For 9 crystals of space group Pnma, the band gaps were calculated with r2SCAN+rVV10, using the unnamed code, and are listed below. The column of mean atomic mass is derived from the formula alone.

```
crystal	band gap (eV)	mean atomic mass (u)
PbS	1.5	119.63
CsPbBr3	3.2	115.96
GeRh	0.0	87.77
La2S3	1.3	74.80
HfO2	3.9	70.16
BaF2	7.7	58.44
SnClF	3.6	57.72
BaH2	3.3	46.45
ZrO2	4.7	41.07
```

Across the table, the mean atomic mass mostly decreases as the band gap increases. PbS and GeRh depart from this tendency. The band gap of PbS is larger (1.5 eV against 0.0 eV), but its mean atomic mass is higher (119.63 u against 87.77 u).